My calculations with PBE in VASP gave the electron affinity, ionisation energy and band gap of the 16 films that contain barium shown in the table. Before these calculations, I had relaxed the crystal structures with PBEsol.

| crystal | crystal structure | film | electron affinity (eV) | ionisation energy (eV) | band gap (eV) |
|---|---|---|---|---|---|
| BaSrF4(110) | – | 8 Å, Ba at the surface | 0.768 | 6.1 | 5.3 |
| BaSrCl4(101) | P4/mmm | 8.2 Å | 1.820 | 7.1 | 5.2 |
| BaCO3(100) | C2/m | 10.1 Å | 1.372 | 5.2 | 3.8 |
| BaSrHf2O6(100) | I-42m | 8.7 Å | 2.236 | 5.8 | 3.5 |
| BaTaSbO6(11-20) | P312 | 8.1 Å | 4.832 | 7.3 | 2.4 |
| BaSr4O5(010) | Immm | 10.4 Å | 1.122 | 3.5 | 2.3 |
| Ba3Sr2S5(110) | – | 11 Å, Sr at the surface | 2.442 | 4.1 | 1.7 |
| BaS(110) | rock salt | 20.2 Å | 2.161 | 3.8 | 1.6 |
| Ba3Ca2S5(110) | – | 11 Å, Ca at the surface | 3.074 | 4.5 | 1.4 |
| BaHfTe3(100) | Pnma | 16.1 Å | 4.374 | 5.1 | 0.7 |
| Ba5P4(100) | Pnma | 8.3 Å | 1.547 | 2.1 | 0.6 |
| BaNaP(10-10) | P-62m | 6.8 Å | 2.061 | 2.6 | 0.5 |
| BaZn2As2(101) | – | 12 Å, As at the surface | 3.993 | 4.4 | 0.4 |
| BaCu2S2(100) | I4/mmm | 3.9 Å | 1.885 | 2.2 | 0.3 |
| BaSrBiCl(110) | P4/mmm | 13.2 Å | 2.949 | 3.2 | 0.3 |
| BaHfN2(11-20) | R3m | 5.5 Å | 2.550 | 2.7 | 0.2 |

Crystals with a larger band gap mostly have a higher ionisation energy as well, though this is a tendency and not a strict rule. I noticed at least one case that does not fit. With 2.3 eV, the band gap of BaSr4O5(010) is larger than the 0.7 eV of BaHfTe3(100), but the ionisation energy of BaSr4O5(010) is lower, at 3.5 eV against 5.1 eV. For the 4 crystals that contain oxygen, I got a mean ionisation energy of 5.5 eV, compared with 4.0 eV for all other crystals in the table. I found the highest ionisation energy for BaTaSbO6(11-20), at 7.3 eV, while the lowest belongs to Ba5P4(100), at 2.1 eV.